Calculated formation energy, band gap and effective electron mass of crystals of space group Pm that contain sulfur

The table lists the formation energy, band gap and effective electron mass of 6 crystals of space group Pm that contain sulfur, calculated with PBE+D3(BJ) in GPAW 26.7.0. The column of mean atomic mass is fixed by the composition and does not depend on the calculations.

\begin{tabular}{lrrrr}
\hline
crystal & formation energy (eV/atom) & mean atomic mass (u) & band gap (eV) & electron mass (mₑ) \\
\hline
Sb8Te3Se2S7 & -0.28 & 86.96 & 0.54 & 0.286 \\
Ta2Re2Se3S5 & -0.88 & 94.29 & 0.52 & 0.647 \\
Bi2Sb2TeSe2S3 & -0.30 & 104.32 & 0.45 & 0.205 \\
HfPtSe2S2 & -0.89 & 99.27 & 0.37 & 0.493 \\
Mo4TeSeS6 & -0.86 & 65.23 & 0.50 & 0.732 \\
NbReMo2S8 & -1.01 & 60.62 & 0.43 & 0.704 \\
\hline
\end{tabular}

Crystals with a larger band gap tend to have a higher formation energy as well. One departure from this trend concerns Ta2Re2Se3S5 and Bi2Sb2TeSe2S3. Although the band gap of Ta2Re2Se3S5 is larger (0.52 eV versus 0.45 eV), its formation energy is lower (-0.88 eV/atom versus -0.30 eV/atom).